Values of lattice parameter a and maximum zone-centre phonon frequency without LO shift for 15 crystals of the NiAs type are given below. They were computed with VASP using PBE.

| crystal | a (Å) | max. phonon at Γ, no LO shift (cm⁻¹) |
|---|---|---|
| NbN | 2.982 | 638.59 |
| NiP | 3.444 | 316.18 |
| LiCl | 3.597 | 438.74 |
| MnSe | 3.786 | 194.26 |
| BaO | 3.812 | 412.04 |
| FeSe | 3.827 | 200.61 |
| LiBr | 3.860 | 377.20 |
| NiSb | 3.970 | 246.15 |
| TiCu | 4.015 | 309.03 |
| TiSb | 4.048 | 234.82 |
| PdSb | 4.141 | 186.84 |
| SnSe | 4.176 | 141.66 |
| PdTe | 4.214 | 167.76 |
| PtSb | 4.227 | 175.52 |
| MgTe | 4.232 | 296.94 |

The data show a general tendency for maximum zone-centre phonon frequency without LO shift to fall as lattice parameter a rises. The tendency does not hold for TiCu compared with MnSe. Although TiCu has the larger lattice parameter a (4.015 Å, against 3.786 Å for MnSe), its maximum zone-centre phonon frequency without LO shift of 309.03 cm⁻¹ is higher than the 194.26 cm⁻¹ of MnSe. The tendency also fails for MgTe relative to PdSb. With lattice parameter a values of 4.232 Å and 4.141 Å, MgTe has the larger lattice parameter a, whereas its maximum zone-centre phonon frequency without LO shift of 296.94 cm⁻¹ is higher than the value of 186.84 cm⁻¹ for PdSb. Lattice parameter a is almost equal for MnSe (3.786 Å) and BaO (3.812 Å), whereas maximum zone-centre phonon frequency without LO shift is 194.26 cm⁻¹ and 412.04 cm⁻¹ respectively.